**Table of band gaps for crystals with the zinc-blende structure that contain carbon**

In FLEUR MaX-R8.1, we ran PBE calculations on 8 crystals with the zinc-blende structure that contain carbon. The table holds the resulting band gaps. The structures used here come from an earlier relaxation with PBEsol, not with the method of the present calculations. Keep in mind that the mean atomic mass is given by the formula. It is not an output of the calculations.

```
crystal,mean atomic mass (u),band gap (eV)
SiC,20.05,1.36
HfC,95.25,0.26
TaC,96.48,0.00
ZrC,51.62,0.46
MoC,53.98,0.00
GeC,42.32,1.64
TiC,29.94,0.41
NbC,52.46,0.00
```

Look at the series TiC 0.41 eV, ZrC 0.46 eV, HfC 0.26 eV. One element goes down its group, and the band gap does not change in one direction only. On the whole, the band gap falls as the mean atomic mass rises: where the mean atomic mass is higher, the band gap is mostly smaller. HfC and NbC go against this tendency. The mean atomic mass is 95.25 u for HfC and 52.46 u for NbC, so it is higher for HfC, but the band gap of HfC is larger: 0.26 eV compared with 0.00 eV.